## Outward shift of the neighbours, maximum gap near the Fermi level and maximum shift of a host atom of point defects in crystals that contain tellurium

This section reports the outward shift of the neighbours, maximum gap near the Fermi level and maximum shift of a host atom of 8 point defects in crystals that contain tellurium. The values were computed at the PBEsol level using Quantum ESPRESSO.

```
crystal     crystal structure                                      defect  mean outward shift of neighbours (Å)  max. gap near the Fermi level (eV)  max. shift of a host atom (Å)
Pb2TeSe                  R-3m         Te-on-Se antisite, cell of 28 atoms                                  0.10                                0.38                          0.112
ZnCd3Te4                 Amm2         Cd-on-Zn antisite, cell of 32 atoms                                  0.14                                0.69                          0.157
Cd5Te4Se                  R3m  Cd vacancy (site 3 of 5), cell of 29 atoms                                 -0.08                                0.74                          0.371
Ge6Te3SeS2                 P1  Ge vacancy (site 5 of 6), cell of 23 atoms                                  0.00                                0.49                          0.461
ZnCd2Te3                I-4m2         Te-on-Zn antisite, cell of 30 atoms                                  0.33                                0.83                          0.495
Zn2TeS                    R3m                Te vacancy, cell of 27 atoms                                 -0.39                                0.93                          0.758
Zn5Te4Se                   Cm  Te vacancy (site 2 of 4), cell of 29 atoms                                 -0.39                                1.15                          0.912
YInTeSe                   R3m                Te vacancy, cell of 27 atoms                                 -0.48                                0.69                          1.002
```

The outward shift of the neighbours and the maximum shift of a host atom tend to move in opposite directions. The tendency does not hold for the Te-on-Zn antisite in ZnCd2Te3 and the Te-on-Se antisite in Pb2TeSe: the Te-on-Zn antisite in ZnCd2Te3 has the larger outward shift of the neighbours, 0.33 Å against 0.10 Å, but a larger maximum shift of a host atom, 0.495 Å against 0.112 Å. The maximum shift of a host atom ranges from 0.112 Å for the Te-on-Se antisite in Pb2TeSe to 1.002 Å for the Te vacancy in YInTeSe. The mean maximum shift of a host atom is 0.341 Å for the 3 crystals that contain cadmium. It is 0.649 Å for all other crystals in the table.